### Computed band gap, mean nearest-neighbour distance and effective electron mass of crystals that contain magnesium

PBE calculations in VASP supplied the band gap, mean nearest-neighbour distance and effective electron mass of the 20 crystals that contain magnesium in the following table.

| crystal | structure | band gap (eV) | mean nearest-neighbour distance (Å) | electron mass (mₑ) |
|---|---|---|---|---|
| MgF2 | rutile | 6.85 | 2.0097 | 0.53 |
| Mg2Hf3O8 | P6_3mc | 4.47 | 2.0599 | 1.55 |
| Mg4NbAlO8 | I-4 | 3.55 | 1.8631 | 0.43 |
| Mg2ZrTiO6 | I4/m | 2.52 | 2.0254 | 0.35 |
| Mg2GeSn2O8 | C2/m | 2.00 | 1.9823 | 0.29 |
| Mg2GaIn3O8 | R-3m | 1.88 | 2.0649 | 0.25 |
| Mg3Zn5O8 | Imm2 | 1.65 | 1.9691 | 0.25 |
| Mg2Zn3O5 | C2/m | 1.59 | 2.1274 | 0.24 |
| MgZn3Se4 | P-43m | 1.42 | 2.5031 | 0.12 |
| MgZn3O4 | P-43m | 1.27 | 1.9920 | 0.20 |
| KMg4AsO3 | P-6m2 | 1.26 | 2.1454 | 0.17 |
| MgZn3Te4 | Cm | 1.17 | 2.6944 | 0.10 |
| Mg3Zn3N4 | P2/m | 0.91 | 1.9826 | 0.18 |
| MgSnN2 | P-4m2 | 0.76 | 2.0993 | 0.11 |
| Mg2ZnGeO4 | P4mm | 0.73 | 2.1017 | 0.42 |
| Na4MgTe2BrCl | I4mm | 0.58 | 2.8128 | 0.32 |
| MgZn2Te2Se | P3m1 | 0.55 | 2.6288 | 0.10 |
| Mg3ZnHg2Se6 | P3m1 | 0.45 | 2.5933 | 0.07 |
| MgIn4CdSe8 | F-43m | 0.33 | 2.6951 | 0.05 |
| MgZn2Cd2O5 | R3m | 0.30 | 2.0317 | 0.09 |

Sorting the table by effective electron mass shows the band gap increasing for the most part. Na4MgTe2BrCl and MgZn3Se4 do not fit the pattern. With 0.32 mₑ, Na4MgTe2BrCl has a larger effective electron mass than MgZn3Se4 with 0.12 mₑ, yet the band gap of Na4MgTe2BrCl (0.58 eV) is smaller than that of MgZn3Se4 (1.42 eV). No crystal in the table exceeds MgF2 in band gap (6.85 eV), and none falls below MgZn2Cd2O5 (0.30 eV).